**Crystals that contain nitrogen: calculated volume per atom, Poisson's ratio and bulk modulus**

We calculated the volume per atom, Poisson's ratio and bulk modulus of 11 crystals that contain nitrogen with HSE06, using the unnamed code, and the results are collected in the table. The mean atomic mass in the table is taken from the formula rather than from the calculations.

<table>
<tr><th>crystal</th><th>volume per atom (Å³)</th><th>mean atomic mass (u)</th><th>Poisson's ratio</th><th>bulk modulus (GPa)</th></tr>
<tr><td>TaMoN2 (Pmma)</td><td>10.2</td><td>76.23</td><td>0.2711</td><td>379</td></tr>
<tr><td>Nb4CN3 (Fmm2)</td><td>10.8</td><td>53.21</td><td>0.2315</td><td>335</td></tr>
<tr><td>Nb6CN2 (P-31m)</td><td>13.4</td><td>66.38</td><td>0.2938</td><td>280</td></tr>
<tr><td>Ti3N2 (R-3m)</td><td>11.0</td><td>34.32</td><td>0.2245</td><td>236</td></tr>
<tr><td>Sc4GaN5 (R-3m)</td><td>10.9</td><td>31.96</td><td>0.2393</td><td>221</td></tr>
<tr><td>ScAl3N4 (P-43m)</td><td>11.3</td><td>22.74</td><td>0.2991</td><td>192</td></tr>
<tr><td>Ti3N (P6_322)</td><td>13.6</td><td>39.40</td><td>0.2982</td><td>181</td></tr>
<tr><td>Sc3AlN4 (P-43m)</td><td>13.3</td><td>27.23</td><td>0.3452</td><td>163</td></tr>
<tr><td>Cu3N (ReO3 type)</td><td>13.9</td><td>51.16</td><td>0.3408</td><td>117</td></tr>
<tr><td>Au3N (ReO3 type)</td><td>19.6</td><td>151.23</td><td>0.3810</td><td>108</td></tr>
<tr><td>Mg2Sc6N (Fm-3m)</td><td>21.2</td><td>36.93</td><td>0.1951</td><td>65</td></tr>
</table>

As a rule, though not a strict one, the crystals with a higher bulk modulus are those with a smaller volume per atom. The tendency does not always hold. For Nb6CN2 the bulk modulus is 280 GPa, for Sc4GaN5 it is 221 GPa. The volume per atom of Nb6CN2 is 13.4 Å³, which is larger than the 10.9 Å³ of Sc4GaN5.